### Calculated mean nearest-neighbour distance, formation energy and density for crystals of three elements

For 14 crystals of three elements, the mean nearest-neighbour distance, formation energy and density were calculated with PET-OMat-S+D3(BJ) in UPET and are given in the table. The mean atomic mass is not a calculated result but follows from the formula.

```json
[
  {"crystal": "HfPdSi (Pnma)", "mean atomic mass (u)": 104, "mean nearest-neighbour distance (Å)": 2.5502, "formation energy (eV/atom)": -1.00, "density (g/cm³)": 11.01},
  {"crystal": "W2TeS3 (Pmc2_1)", "mean atomic mass (u)": 99, "mean nearest-neighbour distance (Å)": 2.4587, "formation energy (eV/atom)": -0.72, "density (g/cm³)": 8.40},
  {"crystal": "HfGe2N4 (spinel)", "mean atomic mass (u)": 54, "mean nearest-neighbour distance (Å)": 2.0404, "formation energy (eV/atom)": -0.52, "density (g/cm³)": 8.02},
  {"crystal": "Hg4Te3S (P-43m)", "mean atomic mass (u)": 152, "mean nearest-neighbour distance (Å)": 2.6940, "formation energy (eV/atom)": -0.10, "density (g/cm³)": 7.72},
  {"crystal": "BiSbTe3 (P2_1/m)", "mean atomic mass (u)": 143, "mean nearest-neighbour distance (Å)": 3.0248, "formation energy (eV/atom)": -0.18, "density (g/cm³)": 7.21},
  {"crystal": "Bi2Sb4Te9 (C2/m)", "mean atomic mass (u)": 137, "mean nearest-neighbour distance (Å)": 3.0369, "formation energy (eV/atom)": -0.16, "density (g/cm³)": 6.96},
  {"crystal": "Cu2HgI4 (P-42m)", "mean atomic mass (u)": 119, "mean nearest-neighbour distance (Å)": 2.6319, "formation energy (eV/atom)": -0.41, "density (g/cm³)": 6.20},
  {"crystal": "In5BiSb4 (R3m)", "mean atomic mass (u)": 127, "mean nearest-neighbour distance (Å)": 2.8431, "formation energy (eV/atom)": 0.00, "density (g/cm³)": 5.89},
  {"crystal": "SbAsSe3 (Pnma)", "mean atomic mass (u)": 87, "mean nearest-neighbour distance (Å)": 2.5643, "formation energy (eV/atom)": -0.18, "density (g/cm³)": 5.74},
  {"crystal": "ScGaN2 (C2)", "mean atomic mass (u)": 36, "mean nearest-neighbour distance (Å)": 2.1309, "formation energy (eV/atom)": -1.11, "density (g/cm³)": 5.66},
  {"crystal": "ScGaN2 (R3m)", "mean atomic mass (u)": 36, "mean nearest-neighbour distance (Å)": 1.9968, "formation energy (eV/atom)": -1.11, "density (g/cm³)": 4.56},
  {"crystal": "GaTeCl (Pnnm)", "mean atomic mass (u)": 78, "mean nearest-neighbour distance (Å)": 2.3554, "formation energy (eV/atom)": -0.82, "density (g/cm³)": 4.53},
  {"crystal": "Ga4InP5 (I-4)", "mean atomic mass (u)": 55, "mean nearest-neighbour distance (Å)": 2.3772, "formation energy (eV/atom)": -0.35, "density (g/cm³)": 4.31},
  {"crystal": "Al5GaN6 (P3m1)", "mean atomic mass (u)": 24, "mean nearest-neighbour distance (Å)": 1.8971, "formation energy (eV/atom)": -1.40, "density (g/cm³)": 3.77}
]
```

The mean nearest-neighbour distance ranges from 1.8971 Å for Al5GaN6 to 3.0369 Å for Bi2Sb4Te9. Where the mean atomic mass is higher, the mean nearest-neighbour distance is usually larger too. An exception is Hg4Te3S: its mean atomic mass is higher than that of Bi2Sb4Te9 (152 u against 137 u), yet its mean nearest-neighbour distance is smaller (2.6940 Å against 3.0369 Å).